**Table of shear modulus and density for crystals of space group Amm2**

The values in the table are computed ones: the shear modulus and density of 11 crystals of space group Amm2, from EAM runs in LAMMPS. The mean atomic mass is not a calculated property here. It is taken straight from the composition given by the formula.

| crystal | mean atomic mass (u) | shear modulus (GPa) | density (g/cm³) |
|---|---|---|---|
| TiAl4Cu | 36.56 | 33 | 3.77 |
| Fe3Co4Ni | 57.74 | 49 | 8.55 |
| Fe3Co7 | 58.01 | 51 | 8.60 |
| Fe3CoCuPd | 66.07 | 41 | 8.90 |
| Fe4NiCu2Pt | 75.53 | 42 | 10.73 |
| FeNiCu5Pt | 78.42 | 52 | 11.15 |
| Fe2Ni2Pd3Pt | 92.93 | 52 | 11.80 |
| Fe3Ni5Pt4 | 103.44 | 52 | 14.35 |
| Co2Ni2PdPt3 | 115.86 | 61 | 15.03 |
| CuAg6Pt7 | 148.31 | 49 | 15.98 |
| Fe3Ni5Pt8 | 126.35 | 56 | 16.54 |

Among these crystals, TiAl4Cu has the lowest shear modulus, 33 GPa, while Co2Ni2PdPt3 has the highest shear modulus, 61 GPa. If you compare two crystals from the table, the one with the higher density usually also has the higher shear modulus. The tendency does not hold for CuAg6Pt7 and FeNiCu5Pt. The density of CuAg6Pt7 is higher, 15.98 g/cm³ compared with 11.15 g/cm³, but its shear modulus, 49 GPa, is lower than that of FeNiCu5Pt, 52 GPa. We see the same kind of deviation for Fe3CoCuPd relative to Fe3Co4Ni. Its density is higher (8.90 g/cm³, compared with 8.55 g/cm³ for Fe3Co4Ni), and still its shear modulus is lower, at 41 GPa as opposed to 49 GPa.

A word of caution: whether each of these crystals can be made is not something these calculations show. Some exist only on paper.